# A comparison of mean nearest-neighbour distance and band gap among sheets that contain cadmium

The mean nearest-neighbour distance and band gap shown below for 9 sheets that contain cadmium were calculated with PBE+D3(BJ), with every run done in GPAW 26.7.0.

```json
[
  {"crystal": "CdHgCl4", "form": "2 layers", "mean nearest-neighbour distance (Å)": 2.6608, "band gap (eV)": 2.651},
  {"crystal": "CdMoTeO6", "form": "single layer", "mean nearest-neighbour distance (Å)": 1.8666, "band gap (eV)": 3.228},
  {"crystal": "Cd2AsCl", "form": "single layer", "mean nearest-neighbour distance (Å)": 2.6140, "band gap (eV)": 0.000},
  {"crystal": "CdPbTe2", "form": "single layer", "mean nearest-neighbour distance (Å)": 2.8843, "band gap (eV)": 0.981},
  {"crystal": "CdF2", "form": "parallel, F over a deeper F", "mean nearest-neighbour distance (Å)": 2.2695, "band gap (eV)": 3.477},
  {"crystal": "CaCdBr4", "form": "2 layers", "mean nearest-neighbour distance (Å)": 2.8228, "band gap (eV)": 3.242},
  {"crystal": "CdCl2", "form": "turned 180°, Cl over Cl", "mean nearest-neighbour distance (Å)": 2.6497, "band gap (eV)": 3.818},
  {"crystal": "CdGeI6", "form": "4 layers", "mean nearest-neighbour distance (Å)": 2.8113, "band gap (eV)": 0.000},
  {"crystal": "CdHgPCl", "form": "2 layers", "mean nearest-neighbour distance (Å)": 2.5461, "band gap (eV)": 0.000}
]
```

Knowing the band gap of a crystal in this set tells us little about its mean nearest-neighbour distance.